**Maximum zone-centre phonon frequency without LO shift, volume per atom and bulk modulus of crystals that contain germanium**

This table gives calculated values of maximum zone-centre phonon frequency without LO shift, volume per atom and bulk modulus for 15 crystals that contain germanium. The calculations were done with PBE in GPAW.

| crystal | max. phonon at Γ, no LO shift (cm⁻¹) | volume per atom (Å³) | bulk modulus (GPa) |
|---|---|---|---|
| Ru2SiGe (Heusler) | 263 | 13.352 | 232 |
| Si3GeC2 (I-4m2) | 717 | 13.485 | 147 |
| WSiGe (I4mm) | 360 | 14.555 | 196 |
| Ta3Si4Ge2 (C222) | 395 | 15.264 | 173 |
| Ta2NbGe6 (C222) | 254 | 16.395 | 150 |
| Ta2SiGe (Pmmm) | 346 | 16.457 | 171 |
| Li3Ge2 (P4/mbm) | 407 | 17.154 | 35 |
| Ti3Pt3SiGe2 (I-4m2) | 321 | 17.629 | 156 |
| Si5Ge (P3m1) | 494 | 21.021 | 84 |
| SiGe (Pmma) | 467 | 22.087 | 75 |
| SiGe (Pmm2) | 459 | 22.093 | 75 |
| Si2Ge3Pb (I-4m2) | 360 | 25.295 | 56 |
| Ge7Pb (Amm2) | 258 | 26.255 | 52 |
| Ge2SnTeSe2 (P3m1) | 179 | 26.579 | 33 |
| GePb (zinc blende) | 169 | 33.162 | 36 |

There is a tendency here: the larger the volume per atom, the lower the bulk modulus. It does not hold for every pair. Compare SiGe (Pmm2) with Li3Ge2. Although SiGe (Pmm2) has the larger volume per atom of the two (22.093 Å³ and 17.154 Å³), its bulk modulus of 75 GPa is higher than the 35 GPa of Li3Ge2. If we pick out the 3 crystals that contain lead, their average bulk modulus is 48 GPa. For the others, it is 127 GPa.